Crystals that contain zirconium: density of states near the Fermi level and mean nearest-neighbour distance

Calculations with PBEsol in the unnamed code gave the density of states near the Fermi level and mean nearest-neighbour distance of 9 crystals that contain zirconium, which are collected in the table. Mean atomic masses follow from the formulas alone and are not part of the computed results.

\begin{tabular}{lrrr}
\hline
crystal & DOS within 0.2 eV of the Fermi level (states/eV per atom) & mean nearest-neighbour distance (Å) & mean atomic mass (u) \\
\hline
ZrTa (Cmmm) & 1.629 & 2.911 & 136 \\
ZrHfSiGe (Pm) & 0.273 & 2.600 & 93 \\
ZrTaSi2 (P4/mmm) & 0.534 & 2.597 & 82 \\
ZrHf2VSi4 (Pmm2) & 0.516 & 2.596 & 76 \\
ZrSi (Pnma) & 0.269 & 2.587 & 60 \\
ZrHf3C4 (P4/mmm) & 0.144 & 2.302 & 84 \\
ZrHfN2 (P4/nmm) & 0.300 & 2.241 & 74 \\
Sr2ZrRuO6 (P4/mmm) & 0.350 & 2.150 & 46 \\
ZrMoN (P3m1) & 0.314 & 2.147 & 67 \\
\hline
\end{tabular}

Among these crystals the mean nearest-neighbour distance is largest for ZrTa (2.911 Å) and smallest for ZrMoN (2.147 Å). A larger mean nearest-neighbour distance mostly goes together with a higher mean atomic mass in this table. Against the tendency, ZrHf2VSi4 shows a larger mean nearest-neighbour distance than ZrHf3C4 (2.596 Å against 2.302 Å) together with a lower mean atomic mass (76 u against 84 u).